**Calculated elastic constant C33, maximum zone-centre phonon frequency without LO shift and shear modulus for crystals that contain palladium**

Here are 19 crystals that contain palladium. The columns show elastic constant C33, maximum zone-centre phonon frequency without LO shift and shear modulus. These are calculated values. The method is PBEsol, and the program is VASP.

```
crystal   structure  C33 (GPa)  max. phonon at Γ, no LO shift (cm⁻¹)  shear modulus (GPa)
NbPd3        I4/mmm     329.90                                210.27                96.18
FePdPt2      P4/mmm     307.72                                220.04                87.99
FeNiPd2      P4/mmm     269.94                                238.03                87.42
NiPd         P4/mmm     258.82                                255.21                81.64
ThAl8Pd4     I4/mmm     248.67                                397.86                74.91
FePd        WC type     344.31                                239.21                73.95
Al3Pd2        P-3m1     270.23                                339.23                71.65
InPd5         P-62m     284.25                                213.53                54.20
CoPdSi4      P4/mmm     210.97                                395.78                52.80
BaPd5        P6/mmm     226.81                                232.58                49.36
NiPdSi2        P4mm     333.98                                390.84                42.95
Mg2ZnPd      P4/mmm      90.81                                297.26                35.42
NiPdBi2       P-3m1     148.29                                204.21                34.50
AgPd2Sn2       P3m1     183.87                                204.32                34.33
PdGeO2       P4/mmm     137.88                                619.13                29.18
Cd3Pd2        P-3m1     192.26                                186.90                24.39
PdPtTe2       P-3m1     183.59                                170.10                22.53
Rb2PdC2       P-3m1     253.00                               1823.02                14.94
PdPtSe2       P-3m1     201.79                                179.81                 9.79
```

Compare the shear modulus with the elastic constant C33. Crystals with a higher shear modulus mostly have a higher elastic constant C33 too. This is a tendency, not a rule. An exception is NiPd compared with NiPdSi2. Its shear modulus is higher: 81.64 GPa versus 42.95 GPa. Its elastic constant C33 is lower: 258.82 GPa versus 333.98 GPa. The same kind of exception appears with Mg2ZnPd and Rb2PdC2. Mg2ZnPd has the higher shear modulus of the two. It has 35.42 GPa, and Rb2PdC2 has 14.94 GPa. The elastic constant C33 of Mg2ZnPd is nonetheless lower. Mg2ZnPd has 90.81 GPa, and Rb2PdC2 has 253.00 GPa. The top value of the elastic constant C33 belongs to FePd: 344.31 GPa. The bottom value belongs to Mg2ZnPd: 90.81 GPa.